**Crystals that contain oxygen: formation energy, density and effective electron mass**

Each row gives the calculated formation energy, density and effective electron mass of one of 9 crystals that contain oxygen (r2SCAN, VASP).

```
crystal         structure  formation energy (eV/atom)  density (g/cm³)  electron mass (mₑ)
ZnGaIn3CdO8           R3m                     -1.7724             6.67               0.209
InGaZnO4              R3m                     -1.9047             6.35               0.222
TaAsO4              P-4m2                     -1.9821             8.00               0.510
ZrSiN2O                Cc                     -2.0414             3.53               2.284
HfGa4Si2GeO14          Cm                     -2.4962             5.33               0.382
Zn2Al3InO8             Cm                     -2.5579             5.17               0.321
Mg3ZnSi2Ge2O12         P1                     -2.5840             4.18               0.415
Li2SiO3            Cmc2_1                     -2.7839             2.56               0.565
SrBeO2               Cmcm                     -2.9432             4.76               0.531
```

Of all entries, TaAsO4 has the highest density, at 8.00 g/cm³, while Li2SiO3 has the lowest, at 2.56 g/cm³. Where the density is higher, the formation energy tends to be higher too.

Zn2Al3InO8 goes against this: its density is higher than that of ZrSiN2O (5.17 g/cm³ against 3.53 g/cm³), yet its formation energy is lower (-2.5579 eV/atom against -2.0414 eV/atom). The 4 crystals that contain silicon have a mean density of 3.90 g/cm³, the others one of 6.19 g/cm³.